### Electron affinity, surface energy and band gap for films with (11-20) faces that contain oxygen

The data set covers 18 films with (11-20) faces that contain oxygen. Their electron affinity, surface energy and band gap are computed values, from PBEsol calculations run in GPAW 26.7.0.

```
crystal          crystal structure    film  electron affinity (eV)  surface energy (J/m²)  band gap (eV)
AlCoO3(11-20)                  R-3   4.8 Å                   5.790                    2.1            0.2
CdSnO3(11-20)                  R-3  11.0 Å                   5.750                    1.2            1.1
CdO(11-20)                wurtzite   7.3 Å                   5.290                    0.8            0.7
ZnCdO2(11-20)                  R3m   8.4 Å                   4.959                    0.8            0.8
InCuO2(11-20)             P6_3/mmc   6.6 Å                   4.404                    0.9            0.4
Sc2TeSeO(11-20)                R3m   3.7 Å                   4.201                    0.5            1.4
MgZn3O4(11-20)                P3m1   6.5 Å                   4.148                    1.1            1.8
MgZnO2(11-20)                 R-3m   7.5 Å                   3.782                    1.9            0.9
AlAgO2(11-20)                 R-3m   5.8 Å                   3.753                    1.3            1.5
Al2CO(11-20)                 P-6m2   5.2 Å                   3.131                    1.4            1.8
MgO(11-20)                wurtzite   5.0 Å                   2.617                    1.5            2.8
YAlO3(11-20)                  R-3c  10.5 Å                   2.468                    1.4            4.1
Y2ScAlO6(11-20)                R-3   8.2 Å                   2.392                    1.2            3.7
Y2SO2(11-20)                 P-3m1   3.8 Å                   2.307                    1.2            2.7
NaYSO(11-20)                  P3m1   6.4 Å                   2.114                    0.5            2.6
LuYO3(11-20)              P6_3/mmc   7.3 Å                   1.835                    1.3            2.6
NaScO2(11-20)                 R-3m   9.4 Å                   1.429                    1.5            3.1
LaYO3(11-20)                  P3m1   5.7 Å                   1.327                    1.3            2.6
```

At 4.1 eV, the band gap of YAlO3(11-20) is the largest in the table, whereas that of AlCoO3(11-20), at 0.2 eV, is the smallest. On the whole, electron affinity and band gap move in opposite directions: where the electron affinity is larger, the band gap tends to be smaller. The trend does not hold for YAlO3(11-20) and LaYO3(11-20). Although YAlO3(11-20) has the larger electron affinity of the two (2.468 eV versus 1.327 eV), its band gap of 4.1 eV is larger than that of LaYO3(11-20) (2.6 eV). Likewise, CdSnO3(11-20) has a larger electron affinity than InCuO2(11-20) (5.750 eV versus 4.404 eV), whilst its band gap is larger (1.1 eV versus 0.4 eV). Taking only the 6 crystals that contain yttrium, the mean band gap comes to 3.0 eV. The other crystals give a mean of 1.4 eV.